### Outward shift of the neighbours, maximum shift of a host atom and defect formation energy of point defects in crystals that contain gallium

For this exercise we take 9 point defects in crystals that contain gallium and tabulate their outward shift of the neighbours, maximum shift of a host atom and defect formation energy, values that were calculated with PET-OMAD-S using UPET.

```
crystal,crystal structure,defect,mean outward shift of neighbours (Å),max. shift of a host atom (Å),defect formation energy (eV)
K2Mg3Ga3,R3m,"Mg-on-Ga antisite (next to 4 Ga and 4 K), cell of 32 atoms",0.04,0.08,0.0
GaCu6Sn,P-6m2,"Ga-on-Cu antisite (site 1 of 2), cell of 24 atoms",0.04,0.10,0.1
Ga2In2AsP3,R3m,"In-on-Ga antisite (next to 1 As and 3 P), cell of 32 atoms",0.12,0.16,0.2
AlGa3As2N2,P3m1,"As vacancy (next to 3 Al and 1 Ga), cell of 31 atoms",-0.13,0.32,1.4
AlGa2Sb2As,Imm2,"Sb-on-Al antisite, cell of 30 atoms",0.21,0.24,1.5
Ga4In3Sb6As,Cm,"Sb vacancy (site 2 of 6), cell of 27 atoms",-0.41,1.04,2.0
Ga6SbAsP4,C222,"P-on-Ga antisite (next to 4 P), cell of 48 atoms",-0.11,0.13,2.1
Ga4P3N,P-43m,"Ga-on-P antisite, cell of 32 atoms",0.09,0.20,2.1
ZrAl2Ga,I4/mmm,"Al-on-Zr antisite, cell of 36 atoms",0.00,0.03,2.7
```

The outward shift of the neighbours ranges from −0.41 Å for the Sb vacancy in Ga4In3Sb6As up to 0.21 Å for the Sb-on-Al antisite in AlGa2Sb2As. Sorting the crystals by defect formation energy leaves the outward shift of the neighbours scattered, so within this table the two are not clearly related.

All defects considered here are neutral, and their energies are given for atoms exchanged with the pure elements.